### Defect formation energy, maximum shift of a host atom and density of states near the Fermi level across point defects in crystals that contain niobium

The table below lists the defect formation energy, maximum shift of a host atom and density of states near the Fermi level of 12 point defects in crystals that contain niobium. All values were calculated with r2SCAN in VASP.

| crystal | crystal structure | defect | defect formation energy (eV) | max. shift of a host atom (Å) | DOS within 0.4 eV of the Fermi level (states/eV per atom) |
|---|---|---|---|---|---|
| ZrNbCN | R3m | Zr vacancy, cell of 27 atoms | 4.001 | 0.173 | 0.25 |
| NbAl10Mo | P312 | Al vacancy (site 5 of 5), cell of 35 atoms | 2.476 | 0.108 | 0.47 |
| TaNbVC3 | P3m1 | C interstitial, cell of 25 atoms | 3.632 | 0.471 | 0.39 |
| Ti3NbO8 | Cmmm | Ti vacancy (site 1 of 2), cell of 23 atoms | 10.580 | 0.254 | 0.46 |
| Zr3Hf2NbN6 | P2/m | O interstitial, cell of 25 atoms | −0.700 | 0.426 | 0.27 |
| TiNbB4 | P6/mmm | Ti vacancy, cell of 23 atoms | 3.946 | 0.025 | 0.16 |
| Nb3Ga | Pm-3n | Ga-on-Nb antisite, cell of 32 atoms | 0.584 | 0.066 | 0.96 |
| Nb2CN | Imma | C vacancy (site 2 of 2), cell of 31 atoms | 0.213 | 0.080 | 0.34 |
| Nb6AlIn | Pm-3 | Nb-on-In antisite, cell of 32 atoms | −0.166 | 0.043 | 1.13 |
| Nb3Te4 | P6_3/m | Te-on-Nb antisite, cell of 28 atoms | 3.559 | 0.379 | 0.37 |
| NbB2 | P6/mmm | B vacancy, cell of 23 atoms | −0.804 | 0.026 | 0.28 |
| NbW4 | I4/mmm | W vacancy (next to 4 Nb and 4 W), cell of 24 atoms | 3.652 | 0.065 | 0.50 |

The density of states near the Fermi level ranges from 0.16 states/eV per atom for the Ti vacancy in TiNbB4 to 1.13 states/eV per atom for the Nb-on-In antisite in Nb6AlIn. Knowing the defect formation energy of a crystal in this table says little about its density of states near the Fermi level.